Crystals that contain oxygen: band gaps

Here we look at 10 crystals that contain oxygen. Their band gaps were calculated with PBE, using CP2K 2026.2, and are collected in the table. The crystal structures used here had been relaxed beforehand with PBEsol. The mean atomic mass is taken from the formula, not computed in the calculations.

```
crystal     structure  mean atomic mass (u)  band gap (eV)
ZrSiO4           Cmmm                    31           1.48
TaWO4          I4_1md                    71           0.00
AuPO2            R-3m                    65           0.00
ZrSi2GeO8         I-4                    29           2.46
Ba3ZrNb2O9     P4/mmm                    56           0.00
ZrTiO4          I-4m2                    34           2.22
SrZrTiSnO6      F-43m                    44           2.32
AlRuBi2O6       Fm-3m                    64           0.00
TaNb3O10           Pm                    44           1.97
MnO            Cmc2_1                    35           0.23
```

If we separate the 5 crystals that contain zirconium from the rest, the mean band gap is 1.70 eV for the first group and 0.44 eV for the second. Crystals with a higher mean atomic mass mostly have a smaller band gap. Not every pair follows this. Although SrZrTiSnO6 has a higher mean atomic mass than ZrSiO4 (44 u against 31 u), its band gap is larger (2.32 eV against 1.48 eV). As a rule, PBE underestimates band gaps compared with measurement.